Calculated volume per atom, density and formation energy of crystals that contain molybdenum

We look at 10 crystals that contain molybdenum in this table. The columns hold the volume per atom, density and formation energy. Every value was calculated with VASP 6.6.1 using PBE.

| crystal | structure | volume per atom (Å³) | density (g/cm³) | formation energy (eV/atom) |
|---|---|---|---|---|
| MoAsP | Cmc2_1 | 15.977 | 6.99 | -0.4067 |
| TiMoGe2 | P-6m2 | 16.134 | 7.44 | -0.2331 |
| ZrMoCN | P3m1 | 11.681 | 7.58 | -0.4439 |
| NiCuMo | P3m1 | 13.177 | 9.17 | 0.1993 |
| ZrHfMo2N4 | P-6m2 | 11.130 | 9.65 | -0.9141 |
| Ag3Mo | Fm-3m | 17.261 | 10.09 | 0.6765 |
| Ta2Nb2WMoN6 | P-6 | 11.363 | 11.10 | -0.7939 |
| Ta3MoC4 | Pm-3m | 11.040 | 12.91 | -0.4540 |
| AuMo2 | P-3m1 | 16.529 | 13.02 | 0.4386 |
| Ta2W3MoN6 | Amm2 | 10.536 | 14.36 | -0.4740 |

Which crystal has the highest formation energy? It is Ag3Mo, at 0.6765 eV/atom. The lowest belongs to ZrHfMo2N4, at -0.9141 eV/atom. The formation energy and the volume per atom tend to rise together in this table. A crystal with a higher formation energy will most often have a larger volume per atom. A few may break the pattern. Here is a case that breaks the rule. Ta3MoC4 has a formation energy of -0.4540 eV/atom, Ta2Nb2WMoN6 one of -0.7939 eV/atom. So the formation energy is higher for Ta3MoC4. Its volume per atom is 11.040 Å³, though, and that is smaller than 11.363 Å³ for Ta2Nb2WMoN6. A further case is Ta2W3MoN6 versus ZrHfMo2N4. Ta2W3MoN6 has the higher formation energy, -0.4740 eV/atom compared with -0.9141 eV/atom. Even so, its volume per atom is smaller. It comes to 10.536 Å³, while ZrHfMo2N4 has 11.130 Å³. Now group the crystals. Take the 4 that contain nitrogen. Their formation energy averages -0.6565 eV/atom. For the rest, the average is 0.0368 eV/atom.